Gap between filled and empty levels, substitution energy and maximum atomic spin moment of point defects in crystals that contain strontium: calculated values

The following table gives calculated values of the gap between filled and empty levels, substitution energy and maximum atomic spin moment for 12 point defects in crystals that contain strontium. All calculations were carried out with r2SCAN+rVV10 in the unnamed plane-wave code.

```
crystal,crystal structure,defect,gap between filled and empty levels (eV),substitution energy (eV),max. spin moment of an atom (μB)
SrBi2O4,C2/m,"P-doped, cell of 28 atoms",0.8,4.944,0.52
Sr3Ti2O7,I4/mmm,"P-doped, cell of 48 atoms",0.8,8.166,0.44
SrHBr,P4/nmm,"Te-doped, cell of 48 atoms",0.7,3.314,0.46
SrTiO3,cubic perovskite,"C-doped, cell of 40 atoms",0.5,8.861,1.02
Sr4SnO6,R-3c,"Bi-doped, cell of 44 atoms",0.5,3.256,0.15
SrLu2O4,Cmcm,"In-doped, cell of 28 atoms",0.4,4.845,0.19
SrSc2O4,Cmcm,"Pb-doped, cell of 42 atoms",0.3,7.941,0.19
Sr3V2O8,R-3m,"Hf-doped, cell of 26 atoms",0.1,2.325,0.25
Sr2SnO4,Cmce,"Ga-doped, cell of 28 atoms",0.0,1.643,0.22
SrSnB2O6,R-3,"In-doped, cell of 40 atoms",0.0,2.483,0.06
SrAlGaS4,P4/nbm,"Hg-doped, cell of 28 atoms",0.0,4.698,0.13
SrAgBiSe3,P2_1/m,"Sn-doped, cell of 24 atoms",0.0,0.440,0.18
```

Among the crystals of the table, C-doped SrTiO3 had the largest maximum atomic spin moment, at 1.02 μB, and In-doped SrSnB2O6 the smallest, at 0.06 μB. As a tendency, the gap between filled and empty levels increased along with the maximum atomic spin moment across the table. This did not hold for Ga-doped Sr2SnO4 and Bi-doped Sr4SnO6. The maximum atomic spin moment of Ga-doped Sr2SnO4 was larger (0.22 μB against 0.15 μB), while its gap between filled and empty levels was smaller (0.0 eV against 0.5 eV). A further exception was C-doped SrTiO3. Its maximum atomic spin moment (1.02 μB) was larger than that of P-doped Sr3Ti2O7 (0.44 μB), yet its gap between filled and empty levels (0.5 eV) was smaller than the 0.8 eV found for P-doped Sr3Ti2O7. Splitting the table into the 3 crystals that contain tin and the rest gave mean values of the maximum atomic spin moment of 0.14 μB and 0.38 μB, respectively.